### How crystals with the cubic perovskite structure compare: elastic constant C11 and Debye temperature

The unnamed code was used to compute the elastic constant C11 and Debye temperature of 10 crystals with the cubic perovskite structure with r2SCAN. The table collects the results. No calculation went into the mean atomic mass. The formula determines it.

| crystal | C11 (GPa) | mean atomic mass (u) | elastic Debye temperature (K) |
|---|---|---|---|
| CsSnI3 | 41.9 | 126.46 | 129.55 |
| RbGeI3 | 46.2 | 107.76 | 159.41 |
| HgReO3 | 367.4 | 86.96 | 371.57 |
| MnHgO3 | 324.8 | 60.70 | 462.25 |
| KNiF3 | 169.2 | 30.96 | 479.79 |
| PbTiO3 | 320.3 | 60.61 | 509.06 |
| AlGaO3 | 293.9 | 28.94 | 610.19 |
| SrGeO3 | 333.0 | 41.65 | 690.20 |
| LaAlO3 | 362.5 | 42.78 | 698.07 |
| SrTiO3 | 352.3 | 36.70 | 706.36 |

Crystals with a higher Debye temperature mostly have a lower mean atomic mass. The rule is not strict, though. Not every crystal fits. LaAlO3 has a higher Debye temperature than KNiF3, 698.07 K against 479.79 K. Yet its mean atomic mass is higher, 42.78 u against 30.96 u.

The same happens with SrTiO3 and AlGaO3. Of the two, SrTiO3 has the higher Debye temperature (706.36 K against 610.19 K). Its mean atomic mass, though, is higher: 36.70 u against 28.94 u. 7 crystals in the table contain oxygen. Their mean Debye temperature is 578.24 K. For the rest, it is 256.25 K. At the top for Debye temperature stands SrTiO3, with 706.36 K. At the bottom stands CsSnI3, with 129.55 K.